Films with (110) faces that contain oxygen: ionisation energy, electron affinity and minimum direct gap

The table lists ionisation energy, electron affinity and minimum direct gap for 12 films with (110) faces that contain oxygen. All values were calculated with LDA in GPAW.

| crystal | crystal structure | film | ionisation energy (eV) | electron affinity (eV) | minimum direct gap (eV) |
|---|---|---|---|---|---|
| Cu3AgO2(110) | Cmce | 8.7 Å | 5.817 | 5.603 | 0.22 |
| CdO(110) | zinc blende | 7.1 Å | 6.057 | 5.514 | 0.54 |
| Si6AsN5O3(110) | – | 14 Å, As at the surface | 5.675 | 4.808 | 1.53 |
| Si6SbN5O3(110) | – | 14 Å, Sb at the surface | 5.164 | 4.508 | 1.77 |
| Si6PN5O3(110) | – | 14 Å, P at the surface | 5.969 | 4.103 | 1.93 |
| CaO(110) | rock salt | 13.3 Å | 3.938 | 1.571 | 2.37 |
| Ta2O5(110) | Cmmm | 3.7 Å | 7.046 | 4.233 | 2.84 |
| Si4SO7(110) | – | 12 Å, S at the surface | 7.223 | 4.257 | 3.03 |
| ZrHfO4(110) | I4_1/a | 7.1 Å | 6.019 | 2.581 | 3.51 |
| Si2N2O(110) | Cmc2_1 | 4.7 Å | 7.029 | 3.633 | 3.58 |
| SiO2(110) | – | 12 Å, O at the surface | 8.058 | 4.211 | 3.92 |
| ZrSiO4(110) | I4_1/amd | 7.0 Å | 8.069 | 3.771 | 4.32 |

Sorting by electron affinity roughly reverses the order by minimum direct gap. The crystals with a larger electron affinity mostly show a smaller minimum direct gap. Compare SiO2(110) with CaO(110). The electron affinity of SiO2(110) is larger, at 4.211 eV against 1.571 eV. The minimum direct gap of SiO2(110) is larger, at 3.92 eV against 2.37 eV. This breaks the trend. ZrSiO4(110) has the largest minimum direct gap in the table: 4.32 eV. Cu3AgO2(110) has the smallest: 0.22 eV.